## Maximum gap near the Fermi level and maximum atomic spin moment across point defects in crystals that contain tellurium

This table holds calculated values of the maximum gap near the Fermi level and maximum atomic spin moment for 6 point defects in crystals that contain tellurium. The calculations were done in VASP at the PBEsol level. Before these calculations, the structures were relaxed with a different method, PBE.

| crystal | crystal structure | defect | max. gap near the Fermi level (eV) | max. spin moment of an atom (μB) |
|---|---|---|---|---|
| Ga2TeSe | – | Ga-on-Se antisite, sheet, cell of 36 atoms | 0.68 | 0.1 |
| Y2MgTe4 | P-6m2 | Y-on-Mg antisite, cell of 28 atoms | 1.05 | 0.1 |
| Rb2TeCl6 | Fm-3m | Cl interstitial, cell of 37 atoms | 1.68 | 0.4 |
| GaInTe2 | – | In vacancy (site 2 of 2), sheet, cell of 35 atoms | 0.97 | 0.1 |
| ZnCdTeSe | R3m | Cd vacancy, cell of 27 atoms | 0.83 | 0.0 |
| Ga2CdTe4 | I-4 | Te-on-Ga antisite (site 2 of 2), cell of 35 atoms | 0.51 | 0.2 |

The maximum gap near the Fermi level does not follow the maximum atomic spin moment in any clear way across this table.